Table of bulk modulus, shear modulus and formation energy for crystals that contain selenium

Calculated values (MACE-MPA-0, MACE 0.3.16) of the bulk modulus, shear modulus and formation energy for 9 crystals that contain selenium follow. The formula alone determines the mean atomic mass given in the table.

```
crystal              bulk modulus (GPa)  shear modulus (GPa)  mean atomic mass (u)  formation energy (eV/atom)
Sb4Te5Se (Cm)                      19.5                 12.3                120.40                       -0.18
Mg4ZnHg3Te6Se2 (Cm)                36.4                 14.2                105.49                       -0.61
Hf4SeS7 (R3m)                      41.5                 26.6                 84.78                       -1.54
ZrHgSeO2 (P4/mmm)                  90.3                 42.7                 80.56                       -1.75
Ge7Se5S2 (R-3m)                    63.8                 32.8                 69.10                       -0.21
MgZn5Se6 (Cm)                      54.7                 23.1                 68.75                       -0.81
Mg3TeSe2 (Cmc2_1)                  42.5                 16.0                 59.74                       -1.14
Sc3CuTeSeS3 (P-6)                  36.7                  4.7                 55.69                       -1.11
BeSe (wurtzite)                    85.3                 45.4                 43.99                       -0.80
```

The highest bulk modulus in the table belongs to ZrHgSeO2 (90.3 GPa), the lowest to Sb4Te5Se (19.5 GPa). On the whole, sorting by bulk modulus also sorts by shear modulus, with some departures.

The tendency fails for ZrHgSeO2 and BeSe. Although ZrHgSeO2 has the higher bulk modulus (90.3 GPa against 85.3 GPa), its shear modulus is lower (42.7 GPa against 45.4 GPa). The mean bulk modulus is 33.8 GPa among the 4 crystals that contain tellurium and 67.1 GPa among the rest.